### Crystals that contain niobium compared by formation energy, density and volume per atom

For 10 crystals that contain niobium, the formation energy, density and volume per atom were calculated with PET-OMat-S using UPET 0.3.1, and the results are collected below. Unlike the other columns, the mean atomic mass is not computed but simply read off from the formula.

```
crystal,structure,formation energy (eV/atom),density (g/cm³),volume per atom (Å³),mean atomic mass (u)
Ti4NbN5,R-3m,-1.613,5.9,9.893,35
Ti2NbVSi8,Pmm2,-0.459,4.5,14.232,39
Na2TaNbN4,C2/m,-0.868,6.4,12.227,47
NbCu3S4,P-43m,-0.607,4.1,20.968,51
NbCrN,P4/nmm,-0.693,7.7,11.351,53
TaNb3N4,Cmmm,-0.912,9.7,11.024,64
TaNbAsP,Imm2,-0.767,9.3,16.861,95
Ta3NbP4,C2,-0.938,9.9,15.989,95
Ta4NbC4,I4/m,-0.671,12.9,12.332,96
Nb2W2Mo3,R3m,0.341,11.7,17.061,120
```

Of all the crystals listed, Ta4NbC4 comes out with the highest density (12.9 g/cm³), while NbCu3S4 has the lowest (4.1 g/cm³). As a rule, the mean atomic mass and the density go up together here, though not in every case.

NbCu3S4 does not fit this tendency. Its mean atomic mass is higher than that of Ti4NbN5 (51 u against 35 u), yet its density is lower (4.1 g/cm³ against 5.9 g/cm³). Compared with Ti4NbN5, NbCu3S4 has heavier atoms, yet it is less dense. That is because each of its atoms has more space, 20.968 Å³ against 9.893 Å³. Density is mean atomic mass over volume per atom, and here the volume term wins. Calculations of this type leave open whether every one of these crystals can be made, and some have only ever existed on paper.